Listed are 19 films with (010) faces with their electron affinity, band gap and ionisation energy, all calculated with HSE06 as implemented in VASP 6.6.1. The geometries were relaxed with PBEsol prior to these calculations.

```
crystal            crystal structure                     film  electron affinity (eV)  band gap (eV)  ionisation energy (eV)
SiO2(010)                     Pna2_1                   10.6 Å                   3.741          5.493                     9.2
ZrTiO4(010)                       Pc                   14.9 Å                   3.500          4.698                     8.2
Mg5Se2S3(010)                     Cm                    8.2 Å                   2.953          4.014                     7.0
Mg5ZnO6(010)                    Cmmm                   12.7 Å                   1.578          3.953                     5.5
GeSnO4(010)                   P2_1/c                    9.3 Å                   5.976          3.388                     9.4
SnSiO4(010)                     Cmmm                    6.4 Å                   5.482          3.243                     8.7
MgCdSnO4(010)                      –  10 Å, Mg at the surface                   4.807          2.834                     7.6
ScAlN2(010)                     Pmmn                    6.5 Å                   2.143          2.467                     4.6
SiSnSO3(010)                       –    9 Å, S at the surface                   3.811          2.178                     6.0
RbHfAgTe3(010)                P2_1/m                   12.5 Å                   3.510          1.618                     5.1
Sn2TeS(010)                       Cm                    4.3 Å                   3.484          1.616                     5.1
InBr(010)                       Cmcm                   12.1 Å                   2.883          1.560                     4.4
Hg2SeS(010)                       Cm                   10.6 Å                   4.518          1.468                     6.0
Ga10Hg5Se6S4(010)                  –    9 Å, S at the surface                   3.903          1.385                     5.3
Al2GaSb3(010)                   Imm2                   13.0 Å                   3.906          1.209                     5.1
Ga2InSb2P(010)                  Imm2                    4.3 Å                   3.943          0.919                     4.9
Ge3TeSeS(010)                     Cm                    5.9 Å                   4.070          0.864                     4.9
CdHg2Te2S(010)                     –   14 Å, S at the surface                   4.875          0.828                     5.7
Ge3SnTe4(010)                     Cm                   10.6 Å                   4.105          0.705                     4.8
```

As a rule, though not strictly, ionisation energies and band gaps rise together in this table. Compare CdHg2Te2S(010) with ScAlN2(010): the ionisation energy is 5.7 eV against 4.6 eV, while the band gap is 0.828 eV against 2.467 eV, so the band gap of CdHg2Te2S(010) is smaller despite its higher ionisation energy. The 7 crystals that contain oxygen have a mean band gap of 3.684 eV, the others one of 1.554 eV.